For 9 crystals with the rutile structure I calculated the effective electron mass, lattice parameter c, mean nearest-neighbour distance and effective hole mass with r2SCAN, using VASP 6.6.1, and the following table sets out the results.

```
crystal  electron mass (mₑ)   c (Å)  mean nearest-neighbour distance (Å)  hole mass (mₑ)
SiO2                    0.4  2.6730                                1.762           1.237
GeO2                    0.3  2.8782                                1.881           1.296
SnO2                    0.2  3.2079                                2.062           1.409
HfO2                    0.8  3.2064                                2.079           1.926
MgCl2                   0.4  3.7031                                2.482           1.483
CdCl2                   0.3  3.9381                                2.622           1.708
CaCl2                   0.9  4.1697                                2.744           2.137
PbCl2                   0.6  4.4294                                2.889           1.208
CaBr2                   0.8  4.3666                                2.900           1.677
```

- The lattice parameter c ranges from 2.6730 Å for SiO2 up to 4.4294 Å for PbCl2.
- As a rough rule, the larger the mean nearest-neighbour distance, the larger the lattice parameter c, with some exceptions.
- Compare HfO2 and SnO2. The mean nearest-neighbour distance is 2.079 Å for HfO2 and 2.062 Å for SnO2, the lattice parameter c 3.2064 Å and 3.2079 Å. Here the crystal with the larger mean nearest-neighbour distance has the smaller lattice parameter c, contrary to the trend.
- The mean lattice parameter c is 2.9914 Å for the 4 crystals that contain oxygen and 4.1214 Å for all others.
- The lattice parameter c grows steadily along SiO2 2.6730 Å, GeO2 2.8782 Å, SnO2 3.2079 Å, as the changing element moves down its group.